Data for crystals that contain selenium: volume per atom and formation energy

This table contains calculated volume per atom and formation energy for 8 crystals that contain selenium. Method: PBE+D3(BJ). Code: VASP.

| crystal | structure | volume per atom (Å³) | formation energy (eV/atom) |
|---|---|---|---|
| WSeS | C2/m | 18.69 | -0.749 |
| NbWSe4 | P-3m1 | 20.50 | -0.690 |
| TaSe2 | P6_3mc | 21.07 | -0.806 |
| Ti2Te2SeS | P3m1 | 22.39 | -0.981 |
| PtSnSe4 | P2/m | 22.48 | -0.387 |
| Ga6In2Se5S3 | P3m1 | 24.49 | -0.567 |
| AuSbP2Se6 | C2 | 24.75 | -0.053 |
| WSe3 | ReO3 type | 29.50 | 0.304 |

A larger volume per atom mostly goes with a higher formation energy in these crystals. Counter to this, Ti2Te2SeS combines a larger volume per atom than WSeS (22.39 Å³ against 18.69 Å³) with a lower formation energy (-0.981 eV/atom against -0.749 eV/atom). The formation energy ranges from -0.981 eV/atom for Ti2Te2SeS to 0.304 eV/atom for WSe3. Although Ti2Te2SeS and PtSnSe4 nearly agree in volume per atom, at 22.39 Å³ and 22.48 Å³, their values of formation energy are distinct: -0.981 eV/atom and -0.387 eV/atom. Within the table, the 3 crystals that contain sulfur show a mean formation energy of -0.766 eV/atom, compared with -0.326 eV/atom for those that do not.